The table lists the surface energy, mean nearest-neighbour distance, electron affinity and band gap of 9 films that contain antimony, calculated with PBE in VASP.

```
crystal         crystal structure    film  surface energy (J/m²)  mean nearest-neighbour distance (Å)  electron affinity (eV)  band gap (eV)
B2SbP(11-20)                 P3m1   8.7 Å                  0.782                               2.0053                     4.5           0.36
Al4SbAs3(010)                  Cm   4.1 Å                  0.507                               2.4495                     3.7           1.78
Al4InSb5(100)                Imm2   8.9 Å                  0.495                               2.7017                     4.0           0.83
Al2Ga3Sb5(100)              I-4m2   8.8 Å                  0.487                               2.6815                     4.1           0.59
Al2SbAs(11-20)               P3m1   4.2 Å                  0.442                               2.4813                     3.7           1.69
In3Sb2As(100)               I-4m2   9.2 Å                  0.363                               2.7674                     4.0           0.57
InSb(110)             zinc blende   9.4 Å                  0.348                               2.8584                     3.9           0.70
CdSb2(100)                 Pna2_1  11.3 Å                  0.193                               2.8303                     3.6           0.80
Sb4Te3Se3(110)               C2/m  14.0 Å                  0.167                               2.7576                     4.4           0.60
```

No crystal in the table has a surface energy above that of B2SbP(11-20), which is 0.782 J/m², and none has one below that of Sb4Te3Se3(110), which is 0.167 J/m². The surface energy mostly runs against the mean nearest-neighbour distance: crystals with a larger mean nearest-neighbour distance generally show a lower surface energy. Not every pair follows the tendency. Al4InSb5(100) has the larger mean nearest-neighbour distance (2.7017 Å, compared with 2.4813 Å for Al2SbAs(11-20)), yet its surface energy is higher (0.495 J/m², compared with 0.442 J/m²).